This page gives calculated density and volume per atom for 8 crystals of space group P-3m1 that contain oxygen. The calculations were done in VASP at the PBE level. The mean atomic mass is simply derived from the formula, so it does not depend on the calculations.

```
crystal  mean atomic mass (u)  density (g/cm³)  volume per atom (Å³)
LuYO                    93.29             6.71                 23.09
In3O2                   75.29             6.71                 18.62
SnBiO2                  89.92             8.12                 18.38
Be3Se2O                 33.50             3.21                 17.31
YMg2O2                  33.90             3.99                 14.12
AlO6                    17.57             2.45                 11.91
ZrSi2O6                 27.04             4.89                  9.18
Be2CdO3                 29.74             5.88                  8.40
```

On the whole, the volume per atom and the mean atomic mass go up together: a larger volume per atom tends to come with a higher mean atomic mass. The trend breaks for AlO6 and Be2CdO3. AlO6 has a volume per atom of 11.91 Å³ and Be2CdO3 one of 8.40 Å³, yet the mean atomic mass is 17.57 u for AlO6 and 29.74 u for Be2CdO3, so lower for AlO6. Of all crystals in the table, LuYO has the largest volume per atom (23.09 Å³) and Be2CdO3 the smallest volume per atom (8.40 Å³).